Calculated elastic constant C44, elastic constant C33, Young's modulus and mean nearest-neighbour distance of crystals of three elements

Listed are 10 crystals of three elements with their elastic constant C44, elastic constant C33, Young's modulus and mean nearest-neighbour distance, as calculated with PBEsol in VASP.

| crystal | structure | C44 (GPa) | C33 (GPa) | Young's modulus (GPa) | mean nearest-neighbour distance (Å) |
|---|---|---|---|---|---|
| FeCo2Pt3 | P4/mmm | 141 | 344 | 306.57 | 2.6307 |
| Nb3AlCu2 | P4/mmm | 116 | 254 | 181.33 | 2.7360 |
| SnPb2S3 | P-3m1 | 52 | 87 | 84.22 | 2.9130 |
| Pb5Te4Se | R-3m | 46 | 66 | 69.19 | 3.1721 |
| MgHgS2 | P4/mmm | 30 | 121 | 83.24 | 2.6773 |
| In3Sb2P | P3m1 | 20 | 91 | 57.54 | 2.6819 |
| YAsO3 | R3m | 19 | 63 | 58.54 | 1.8887 |
| Hg6SeS5 | P3m1 | 13 | 91 | 43.00 | 2.5561 |
| NaMgBi | P4/nmm | 11 | 46 | 35.78 | 3.0532 |
| CaIF | P4/nmm | 9 | 17 | 36.44 | 2.6493 |

Here elastic constant C44 gives no clear indication of mean nearest-neighbour distance.